Calculations with PET-OMat-S in UPET gave the volume per atom, Poisson's ratio, transverse speed of sound and shear modulus of 10 crystals of space group C222. The table below shows the results.

```
crystal,volume per atom (Å³),Poisson's ratio,transverse speed of sound (km/s),shear modulus (GPa)
Ti2TaVSi4Ge4,14.931,0.21,3.9,100.8
Hf3NbSi8,15.820,0.22,3.7,99.8
Hf3TaSi8,15.809,0.22,3.5,99.7
Zr3TaSi8,16.146,0.20,4.1,96.5
Hf3VSi8,15.357,0.23,3.6,95.3
NiCu2Ru3Mo2,13.436,0.37,2.5,65.2
Al2SbAs,26.678,0.25,2.9,33.8
Al8Cu3Pt,15.351,0.40,2.0,20.8
Hg5TeSe2S2,30.393,0.34,1.4,14.7
V2Zn5In,15.944,0.41,1.4,14.6
```

Among these crystals, the Poisson's ratio is highest for V2Zn5In and lowest for Zr3TaSi8. The values are 0.41 and 0.20. The table shows a tendency. The higher the transverse speed of sound, the lower the Poisson's ratio, in most cases. Al8Cu3Pt goes against this tendency when set beside Hg5TeSe2S2. Its transverse speed of sound is higher (2.0 km/s against 1.4 km/s). Its Poisson's ratio is higher (0.40 against 0.34). The mean Poisson's ratio is 0.22 for the 5 crystals that contain silicon. It is 0.35 for the rest.